# Computed minimum optical phonon frequency, volume per atom, density and maximum zone-centre phonon frequency without LO shift for a set of crystals that contain barium

Listed in this table are 8 crystals that contain barium, together with their minimum optical phonon frequency, volume per atom, density and maximum zone-centre phonon frequency without LO shift. All values were calculated with PBEsol using SIESTA 5.4.2.

| crystal | min. optical phonon at Γ (cm⁻¹) | volume per atom (Å³) | density (g/cm³) | max. phonon at Γ, no LO shift (cm⁻¹) |
|---|---|---|---|---|
| BaSrZr2O6 (Fm-3m) | -141.5 | 14.4 | 5.801 | 827.0 |
| Ba2PbBiS6 (C2/m) | -69.3 | 28.0 | 5.236 | 276.6 |
| BaSbCl (Cc) | 30.1 | 36.0 | 4.529 | 159.0 |
| Ba2ZrSnO6 (Fm-3m) | 45.1 | 14.5 | 6.659 | 770.7 |
| BaCu2S2 (I4/mmm) | 83.1 | 18.6 | 5.872 | 299.8 |
| BaClF (P4/nmm) | 81.6 | 22.7 | 4.685 | 289.0 |
| BaGe2PbO6 (Fm-3m) | 65.9 | 11.9 | 8.170 | 693.2 |
| Ba3AsN (Pm-3m) | -220.2 | 30.7 | 5.424 | 127.3 |

Of the crystals in the table, BaSbCl has the largest volume per atom, at 36.0 Å³, and BaGe2PbO6 the smallest, at 11.9 Å³. The volume per atom generally decreases as the maximum zone-centre phonon frequency without LO shift increases. Where the maximum zone-centre phonon frequency without LO shift is higher, the volume per atom is for the most part smaller. The tendency does not hold for BaSrZr2O6 and BaGe2PbO6. With a maximum zone-centre phonon frequency without LO shift of 827.0 cm⁻¹, BaSrZr2O6 lies above BaGe2PbO6 at 693.2 cm⁻¹, yet the volume per atom of BaSrZr2O6 is larger, with 14.4 Å³ against 11.9 Å³. Of the crystals listed, 3 contain oxygen. Their mean volume per atom is 13.6 Å³, compared with 27.2 Å³ for the others. In the table of phonon frequencies, a negative entry denotes an imaginary frequency. Such a value indicates that the structure is not stable in the form given.